Volume per atom, minimum direct gap and formation energy of crystals that contain germanium

The table below lists the volume per atom, minimum direct gap and formation energy of 13 crystals that contain germanium, all calculated with PBEsol in VASP 6.6.1.

| crystal | volume per atom (Å³) | minimum direct gap (eV) | formation energy (eV/atom) |
|---|---|---|---|
| Ge4PbTe2Se3 (R3m) | 24.7 | 0.3 | -0.2200 |
| Ge3TeSeS (I4mm) | 22.6 | 0.4 | -0.1573 |
| SiGe (Pnnm) | 21.2 | 0.4 | 0.0240 |
| GeSb2O6 (R3) | 13.5 | 1.9 | -1.3064 |
| Zn4Si2GeSnN8 (P1) | 11.3 | 1.9 | -0.5422 |
| Hf2GeSnO8 (Cmmm) | 11.6 | 1.9 | -2.6714 |
| CaTi2GeO6 (Fm-3m) | 11.3 | 1.9 | -2.6599 |
| ZrGePbO6 (P2) | 22.2 | 2.2 | -1.7857 |
| SiGeS2O2 (C2) | 18.7 | 2.4 | -1.3447 |
| Si2GeSnO8 (P-1) | 9.2 | 2.5 | -2.2298 |
| SiGeS4 (I-4) | 22.5 | 2.6 | -0.5065 |
| TiGe2O6 (C2/c) | 12.9 | 3.2 | -2.1816 |
| Li2GeO3 (Cmc2_1) | 10.6 | 3.8 | -2.0518 |

On the whole, the formation energy goes up with the volume per atom: where the volume per atom is larger, the formation energy tends to be higher too. The tendency does not hold everywhere. Compare Hf2GeSnO8 and Li2GeO3: the volume per atom is 11.6 Å³ for Hf2GeSnO8 and 10.6 Å³ for Li2GeO3, while the formation energy is -2.6714 eV/atom for Hf2GeSnO8 and -2.0518 eV/atom for Li2GeO3, so the formation energy of Hf2GeSnO8 is lower.